Computed band gaps of selected crystals that contain oxygen

For 10 crystals that contain oxygen, the band gaps were calculated in VASP with r2SCAN+rVV10. The results are tabulated here. Structures: relaxed with PBEsol before these calculations. Mean atomic mass: from the formula, not computed.

\begin{tabular}{lrr}
\hline
crystal & band gap (eV) & mean atomic mass (u) \\
\hline
Ba2NbBiO6 (P4/mmm) & 0.00 & 67 \\
Ba3Fe2TeO5 (P4/mmm) & 0.00 & 66 \\
ZrHf2NbO8 (Pmm2) & 0.00 & 56 \\
W2MoO9 (P-3m1) & 0.62 & 51 \\
NdCoO3 (cubic perovskite) & 0.00 & 50 \\
Zr3HfO8 (P-4m2) & 4.68 & 48 \\
Zr2HfVO8 (Amm2) & 0.00 & 45 \\
Si2GeSnO8 (Pmmm) & 3.08 & 31 \\
Na2SrV4O12 (P4/nbm) & 3.27 & 28 \\
SiGeO4 (I4\_1md) & 3.81 & 27 \\
\hline
\end{tabular}

A larger band gap mostly goes with a lower mean atomic mass in this table. W2MoO9 runs against this: its band gap is larger than that of Zr2HfVO8 (0.62 eV against 0.00 eV), yet its mean atomic mass is higher (51 u against 45 u).